Crystals of space group R-3m compared by c-axis Drude plasma energy, c-axis product of resistivity and mean free path and Fermi velocity

What follows is a table of 10 crystals of space group R-3m. For each, the c-axis Drude plasma energy, c-axis product of resistivity and mean free path and Fermi velocity come from calculations with PBEsol, carried out in VASP 6.6.1.

| crystal | c-axis Drude plasma energy (eV) | c-axis product of resistivity and mean free path (×10⁻¹⁶ Ω m²) | mean Fermi velocity (×10⁵ m/s) |
|---|---|---|---|
| IrRu3 | 9.0 | 4.6 | 6.3 |
| InPb | 8.4 | 9.7 | 11.9 |
| NiCu2Pt | 4.3 | 13.9 | 4.3 |
| Zr2AlN | 4.0 | 16.0 | 4.6 |
| NbVC2 | 5.0 | 10.5 | 4.9 |
| HfNbSi2 | 3.4 | 17.6 | 4.1 |
| CoAg | 6.4 | 8.7 | 3.2 |
| La2HC | 2.6 | 31.7 | 4.2 |
| TiNbGe2 | 3.2 | 16.3 | 3.5 |
| NbMo3 | 7.8 | 7.6 | 7.5 |

As a rule of thumb, the c-axis Drude plasma energy follows the Fermi velocity here. A crystal whose Fermi velocity is higher mostly has a c-axis Drude plasma energy that is higher. Compare Zr2AlN and CoAg: the Fermi velocity is higher for Zr2AlN (4.6 ×10⁵ m/s, against 3.2 ×10⁵ m/s), while the c-axis Drude plasma energy is lower (4.0 eV, against 6.4 eV). The highest Fermi velocity belongs to InPb (11.9 ×10⁵ m/s), while CoAg has the lowest (3.2 ×10⁵ m/s).